Band gap and mean nearest-neighbour distance of crystals that contain aluminium, a worked exercise

We begin with a table of 16 crystals that contain aluminium, giving the band gap and mean nearest-neighbour distance of each as calculated with MS2 in the program GPAW 26.7.0.

```
crystal,structure,band gap (eV),mean nearest-neighbour distance (Å)
ScAl3N4,P-43m,3.49,1.936
Al3SbAs2,I-4m2,1.50,2.509
AlGa2P3,I-4m2,1.96,2.372
Zr3Al3Cu2Pt,P-62m,0.00,2.607
AlIn2P3,I-4m2,1.80,2.465
Zr3Al3Cu2Pd,P-62m,0.00,2.608
Al4SeCN2,I-42m,0.68,1.998
AlGaIn2As2P2,Fmm2,1.15,2.455
Al2NiRu,Heusler,0.00,2.534
Al3AsP2,P3m1,1.72,2.384
ScAlPd2,Heusler,0.00,2.744
Al4CN2O,I-42m,2.26,1.911
Al2Ga,I4/mmm,0.00,2.835
HfAl,Cmcm,0.00,2.742
AlRu,CsCl type,0.00,2.586
LiHfAlPd,F-43m,0.79,2.718
```

As a general tendency, where the mean nearest-neighbour distance is larger, the band gap is smaller. This does not hold for every pair. Although the mean nearest-neighbour distance of AlIn2P3 (2.465 Å) is larger than that of Al4SeCN2 (1.998 Å), the band gap of AlIn2P3 is larger: 1.80 eV against 0.68 eV. Although Al3SbAs2 and Al2NiRu share practically the same mean nearest-neighbour distance (2.509 Å, 2.534 Å), their band gaps of 1.50 eV and 0.00 eV are clearly apart.